**Point defects in crystals that contain oxygen: computed maximum atomic spin moment, gap between filled and empty levels, outward shift of the neighbours and maximum shift of a host atom**

The table summarizes the maximum atomic spin moment, gap between filled and empty levels, outward shift of the neighbours and maximum shift of a host atom computed for 21 point defects in crystals that contain oxygen, using the PBEsol method as implemented in VASP 6.6.1.

```
crystal       crystal structure                                                                 defect  max. spin moment of an atom (μB)  gap between filled and empty levels (eV)  mean outward shift of neighbours (Å)  max. shift of a host atom (Å)
MgIn4CdO8                 F-43m                                    Mg-on-In antisite, cell of 28 atoms                             0.136                                      0.00                                 -0.05                           0.07
TiO2                     P6_422                                           Ti vacancy, cell of 26 atoms                             0.374                                      0.34                                 -0.03                           1.20
Ba2BiSbCl2O4               Amm2                             Cl vacancy (4-fold site), cell of 29 atoms                             0.047                                      0.35                                  0.01                           0.08
SnSiO4                     Cmmm  Sn vacancy, −1.5% biaxial strain in the (010) plane, cell of 23 atoms                             0.619                                      0.00                                  0.01                           0.22
Li6SbAsO8                    P2                             Li vacancy (site 4 of 6), cell of 31 atoms                             0.220                                      0.00                                  0.06                           0.10
NiAs2O4                P4_2/mbc                                           As vacancy, cell of 27 atoms                             1.589                                      0.12                                  0.08                           0.31
Na6BrClO2                 Fm-3m                                           Na vacancy, cell of 39 atoms                             0.255                                      0.00                                  0.11                           0.17
LiAlO2                     R-3m                                           Al vacancy, cell of 51 atoms                             0.318                                      0.00                                  0.12                           0.12
Mg2ZnO3                    Pmmm                             Mg vacancy (site 1 of 3), cell of 47 atoms                             0.001                                      0.00                                  0.13                           0.14
BeO                    P4_2/mnm                                           Be vacancy, cell of 31 atoms                             0.334                                      0.00                                  0.14                           0.17
GaIn3O6                      R3                             In vacancy (site 1 of 3), cell of 39 atoms                             0.375                                      0.00                                  0.15                           0.28
CaTi4P6O24                  R-3                             Ti vacancy (site 1 of 2), cell of 34 atoms                             0.474                                      0.04                                  0.16                           0.51
HfTiO4                  P-42_1m                                           Hf vacancy, cell of 23 atoms                             0.726                                      0.00                                  0.18                           0.51
ScAl3O6                      R3                             Al vacancy (site 2 of 3), cell of 39 atoms                             0.327                                      0.00                                  0.20                           0.26
MgZn2O3                   I-4m2                                           Zn vacancy, cell of 29 atoms                             0.254                                      0.00                                  0.23                           0.26
ZnCdSiO4             I2_12_12_1                                    Zn-on-Si antisite, cell of 28 atoms                             0.316                                      0.03                                  0.23                           0.34
ScAlGaInO6                   R3                                           Ga vacancy, cell of 39 atoms                             0.415                                      0.02                                  0.23                           0.36
LiTaO3                      R3c                                           Ta vacancy, cell of 39 atoms                             0.822                                      0.00                                  0.26                           0.71
HfGeO4                     Cmmm                                           Ge vacancy, cell of 23 atoms                             0.825                                      0.09                                  0.28                           0.63
ZrGeO4                     Cmmm                                           Ge vacancy, cell of 23 atoms                             0.876                                      0.26                                  0.30                           0.71
WMoO6                      P2_1                             O vacancy (site 1 of 12), cell of 31 atoms                             0.000                                      0.00                                  0.43                           0.45
```

Crystals with a larger maximum shift of a host atom tend to show a larger maximum atomic spin moment as well. This tendency is not followed by the Ti vacancy in TiO2 and the As vacancy in NiAs2O4. Although the maximum shift of a host atom of the Ti vacancy in TiO2 is larger (1.20 Å against 0.31 Å), its maximum atomic spin moment of 0.374 μB is smaller than the 1.589 μB of the As vacancy in NiAs2O4. The trend is also broken by the O vacancy in WMoO6 and the Be vacancy in BeO, since the maximum shift of a host atom of the O vacancy in WMoO6 (0.45 Å) is larger than that of the Be vacancy in BeO (0.17 Å), while the maximum atomic spin moment of the O vacancy in WMoO6 (0.000 μB) is smaller than that of the Be vacancy in BeO (0.334 μB). Averaged over the 3 crystals that contain titanium, the maximum shift of a host atom amounts to 0.74 Å. The average over the rest of the table is 0.30 Å.